Calculated values of minimum direct gap and formation energy for crystals that contain potassium

We calculated the minimum direct gap and formation energy of 12 crystals that contain potassium with PBEsol as implemented in GPAW, and the values are collected in the table. The mean atomic mass was not calculated but followed directly from the formula of each crystal.

```
crystal           mean atomic mass (u)  minimum direct gap (eV)  formation energy (eV/atom)
K4ZnBi2 (C222_1)                    91                     0.50                     −0.3472
KYHf2Se6 (Amm2)                     96                     0.87                     −1.2490
K2Bi4S7 (C2/c)                      88                     1.32                     −0.6003
K2Sb4S7 (C2/c)                      61                     1.35                     −0.5819
K2PtBr4 (P4/mmm)                    85                     1.42                     −1.2432
K6HS2Cl (C2)                        34                     2.25                     −0.9475
RbK2BiI6 (Fm-3m)                   113                     2.81                     −1.1422
KYZr2O6 (P4/mmm)                    41                     2.95                     −3.1712
K3SiCl7 (P4/mbm)                    36                     3.26                     −1.6224
Rb2K3Cl5 (C2/m)                     47                     5.13                     −1.9508
CsKF2 (P4/mmm)                      53                     5.17                     −2.6307
CsKAs2F12 (P-1)                     34                     5.39                     −2.4344
```

In most cases, a larger minimum direct gap was accompanied by a lower formation energy. Compared with KYHf2Se6, K6HS2Cl had a larger minimum direct gap (2.25 eV against 0.87 eV) but a higher formation energy (−0.9475 eV/atom against −1.2490 eV/atom), contrary to the trend. Of the crystals in the table, CsKAs2F12 had the largest minimum direct gap (5.39 eV) and K4ZnBi2 the smallest minimum direct gap (0.50 eV). Grouping the crystals showed that the 3 that contain bismuth had an average minimum direct gap of 1.54 eV, while the remaining ones had an average of 3.09 eV.